This table holds calculated band gap, ionisation energy and electron affinity for 12 single layers. The method was LAK, run in VASP 6.6.1. All structures had first been relaxed with PBEsol.

```
crystal     band gap (eV)  ionisation energy (eV)  electron affinity (eV)
PtSnTeSeS2           0.58                   5.124                   4.544
Sn2SeS               1.43                   4.242                   2.808
SnPHSe3              1.68                   5.426                   3.741
GaIn5Te6             2.04                   5.570                   3.534
CuTe2I               1.16                   5.164                   4.008
PbP                  0.89                   5.638                   4.744
SnPHS3               2.48                   5.970                   3.491
InBiBr6              3.64                   7.449                   3.814
In8Te2Se5S           2.26                   6.035                   3.774
SnPHO3               4.43                   6.202                   1.776
HfSnS4               1.00                   7.029                   6.029
TaHgSeS2             2.01                   6.374                   4.368
```

- In most pairs of crystals, the one with the larger band gap has the smaller electron affinity.
- InBiBr6 and Sn2SeS break the tendency. With 3.64 eV, the band gap of InBiBr6 is larger than the 1.43 eV of Sn2SeS. Its electron affinity, 3.814 eV, is larger than the 2.808 eV of Sn2SeS.
- The band gap is largest for SnPHO3 and smallest for PtSnTeSeS2. The values are 4.43 eV and 0.58 eV.